### The elastic constant C12, maximum zone-centre phonon frequency without LO shift and transverse speed of sound of crystals that contain cadmium

For 10 crystals that contain cadmium, the elastic constant C12, maximum zone-centre phonon frequency without LO shift and transverse speed of sound were calculated with PBEsol, using VASP 6.6.1, and are collected in the table below.

| crystal | C12 (GPa) | max. phonon at Γ, no LO shift (cm⁻¹) | transverse speed of sound (km/s) |
|---|---|---|---|
| MgBeCdS3 (P3m1) | 46 | 590 | 2.438 |
| Cr6CdGe (Pm-3) | 125 | 303 | 3.534 |
| LiCdSb (P6_3mc) | 45 | 221 | 1.698 |
| HfCd2 (cubic Laves) | 74 | 261 | 2.126 |
| YCdPt (I4mm) | 93 | 206 | 1.775 |
| CdPbTe2 (R-3m) | 35 | 112 | 1.591 |
| ZnCd2Te2Se (I-4m2) | 27 | 186 | 1.730 |
| Al3Cd (P-6m2) | 60 | 306 | 2.306 |
| RbCdF3 (cubic perovskite) | 36 | 418 | 2.239 |
| CdGeN2 (R3m) | 92 | 812 | 2.637 |

As a tendency, a higher transverse speed of sound goes with a higher maximum zone-centre phonon frequency without LO shift. A few crystals may depart from it. Compare Cr6CdGe with MgBeCdS3: the transverse speed of sound is higher for Cr6CdGe (3.534 km/s) than for MgBeCdS3 (2.438 km/s), while the maximum zone-centre phonon frequency without LO shift of Cr6CdGe (303 cm⁻¹) is lower than that of MgBeCdS3 (590 cm⁻¹). This is an exception to the tendency. The maximum zone-centre phonon frequency without LO shift ranges from 112 cm⁻¹ for CdPbTe2 to 812 cm⁻¹ for CdGeN2.